**Band gap and density across crystals of three elements**

We report band gap and density of 10 crystals of three elements, all computed with HSE06 using the unnamed plane-wave code.

| crystal | structure | band gap (eV) | density (g/cm³) |
|---|---|---|---|
| TiNbPd14 | Cmmm | 0.0 | 11.31 |
| HgPbSe2 | P-4m2 | 0.8 | 6.79 |
| ZrTaSi | Fmmm | 0.0 | 9.59 |
| Sc4GaN5 | R-3m | 1.4 | 4.87 |
| Cd4SeS3 | Pmm2 | 1.8 | 4.93 |
| ZrSn3O8 | Cm | 3.8 | 5.62 |
| VIr2W | Imma | 0.0 | 18.10 |
| GeSnSe4 | I-4 | 2.5 | 4.53 |
| Hf4C3O | Cmmm | 0.0 | 12.92 |
| NbCuN2 | R-3m | 1.3 | 6.22 |

Where the band gap is larger, the density is usually lower. Counter to this, the density of ZrSn3O8 (5.62 g/cm³) is higher than that of Sc4GaN5 (4.87 g/cm³), although ZrSn3O8 has the larger band gap (3.8 eV against 1.4 eV).